### Table of density of states near the Fermi level and Fermi velocity for crystals that contain selenium

Density of states near the Fermi level and Fermi velocity of 11 crystals that contain selenium, from r2SCAN calculations in GPAW 26.7.0.

```
crystal             DOS within 0.2 eV of the Fermi level (states/eV per atom)  mean Fermi velocity (×10⁵ m/s)
GaSe (zinc blende)                                                      0.754                            4.16
PdSe (wurtzite)                                                         0.856                            4.75
TlAgSe2 (I-4m2)                                                         0.621                            5.12
TlSe (P6_3/mmc)                                                         0.490                            5.73
ScSe (rock salt)                                                        0.606                            6.63
NaGaTeSe (P4mm)                                                         0.314                            8.17
GaAgTeSe (Cm)                                                           0.354                            6.71
MgCuSeS (P3m1)                                                          0.534                            3.47
TlAuSe2 (I-4m2)                                                         0.736                            3.98
GeSe (CsCl type)                                                        0.557                            7.51
GaSe (rock salt)                                                        0.407                            9.77
```

The highest density of states near the Fermi level belongs to PdSe at 0.856 states/eV per atom, the lowest density of states near the Fermi level to NaGaTeSe at 0.314 states/eV per atom. Where Fermi velocity is higher, density of states near the Fermi level is mostly lower. Against the trend, PdSe has a higher Fermi velocity than MgCuSeS, 4.75 ×10⁵ m/s against 3.47 ×10⁵ m/s, while its density of states near the Fermi level of 0.856 states/eV per atom is higher than the 0.534 states/eV per atom of MgCuSeS. GeSe and TlSe are a further exception: GeSe has the higher Fermi velocity (7.51 ×10⁵ m/s against 5.73 ×10⁵ m/s), yet its density of states near the Fermi level is higher (0.557 states/eV per atom against 0.490 states/eV per atom). Similar Fermi velocity, different density of states near the Fermi level: ScSe has 6.63 ×10⁵ m/s and 0.606 states/eV per atom, GaAgTeSe has 6.71 ×10⁵ m/s and 0.354 states/eV per atom.